Using VASP and the r2SCAN method, we computed the density of states near the Fermi level and volume per atom for 12 crystals that contain germanium, and the table gathers them in one place.

```
crystal            DOS within 0.2 eV of the Fermi level (states/eV per atom)  volume per atom (Å³)
VPdGe (P4/nmm)                                                          0.90                  14.9
TiPdGe (P4/nmm)                                                         0.75                  15.9
Ta2GeC (R-3m)                                                           0.56                  14.4
Ni3PtSiGe (P3m1)                                                        0.53                  12.0
Ir4SiGe3 (Pm)                                                           0.49                  15.3
Ru2SiGe3 (P3m1)                                                         0.44                  17.0
Pt2SiGe (P4/mmm)                                                        0.44                  15.6
TiSiGe (C2/c)                                                           0.34                  14.9
CoPt3Ge4 (Pm)                                                           0.32                  15.5
GeSb2Te4 (R-3m)                                                         0.31                  29.9
ThCu2Ge2 (P4/nmm)                                                       0.26                  17.6
PtGe2Te2Se (Imm2)                                                       0.23                  25.4
```

Crystals with a larger volume per atom tend to have a lower density of states near the Fermi level. One exception is TiPdGe. Its volume per atom of 15.9 Å³ is larger than the 14.9 Å³ of TiSiGe, but its density of states near the Fermi level, at 0.75 states/eV per atom, is higher than that of TiSiGe, at 0.34 states/eV per atom. Another case of this kind involves VPdGe and Ni3PtSiGe. With a larger volume per atom of 14.9 Å³ against 12.0 Å³ for Ni3PtSiGe, VPdGe might be expected to follow the tendency, yet its density of states near the Fermi level of 0.90 states/eV per atom is higher than the 0.53 states/eV per atom found for Ni3PtSiGe.